For 15 crystals of space group C2/m, density and mean nearest-neighbour distance were calculated with MEAM, using LAMMPS. The results are tabulated below. Atomic masses were taken from the formulas. They are not calculation output.

```json
[
  {"crystal": "Fe2Co4Ni", "mean atomic mass (u)": 58.02, "density (g/cm³)": 8.504, "mean nearest-neighbour distance (Å)": 2.4850},
  {"crystal": "MnFe2CoNi8", "mean atomic mass (u)": 57.93, "density (g/cm³)": 8.543, "mean nearest-neighbour distance (Å)": 2.4968},
  {"crystal": "Ni3Pd", "mean atomic mass (u)": 70.62, "density (g/cm³)": 9.728, "mean nearest-neighbour distance (Å)": 2.5193},
  {"crystal": "Ni3Pt2", "mean atomic mass (u)": 113.25, "density (g/cm³)": 14.909, "mean nearest-neighbour distance (Å)": 2.5697},
  {"crystal": "NiPt", "mean atomic mass (u)": 126.89, "density (g/cm³)": 16.173, "mean nearest-neighbour distance (Å)": 2.5845},
  {"crystal": "CuPt", "mean atomic mass (u)": 129.31, "density (g/cm³)": 15.788, "mean nearest-neighbour distance (Å)": 2.6269},
  {"crystal": "Co3Ni2", "mean atomic mass (u)": 58.84, "density (g/cm³)": 8.852, "mean nearest-neighbour distance (Å)": 2.4929},
  {"crystal": "Cu5Pt", "mean atomic mass (u)": 85.47, "density (g/cm³)": 11.392, "mean nearest-neighbour distance (Å)": 2.5642},
  {"crystal": "Fe5Ni", "mean atomic mass (u)": 56.32, "density (g/cm³)": 7.995, "mean nearest-neighbour distance (Å)": 2.4619},
  {"crystal": "Ni3Cu4", "mean atomic mass (u)": 61.47, "density (g/cm³)": 8.945, "mean nearest-neighbour distance (Å)": 2.5126},
  {"crystal": "MnFe6", "mean atomic mass (u)": 55.72, "density (g/cm³)": 7.829, "mean nearest-neighbour distance (Å)": 2.4825},
  {"crystal": "Fe5Co2", "mean atomic mass (u)": 56.73, "density (g/cm³)": 8.165, "mean nearest-neighbour distance (Å)": 2.4460},
  {"crystal": "Ni6Pt", "mean atomic mass (u)": 78.18, "density (g/cm³)": 11.196, "mean nearest-neighbour distance (Å)": 2.4905},
  {"crystal": "Fe4Ni", "mean atomic mass (u)": 56.41, "density (g/cm³)": 8.032, "mean nearest-neighbour distance (Å)": 2.4629},
  {"crystal": "Cu2Pt", "mean atomic mass (u)": 107.39, "density (g/cm³)": 13.697, "mean nearest-neighbour distance (Å)": 2.5776}
]
```

As a rule, the mean atomic mass is higher in crystals whose density is higher. The tendency does not hold for MnFe2CoNi8 and Fe2Co4Ni. Despite a higher density (8.543 g/cm³ against 8.504 g/cm³), MnFe2CoNi8 has a lower mean atomic mass, 57.93 u against 58.02 u. Density ranges from 7.829 g/cm³ for MnFe6 to 16.173 g/cm³ for NiPt.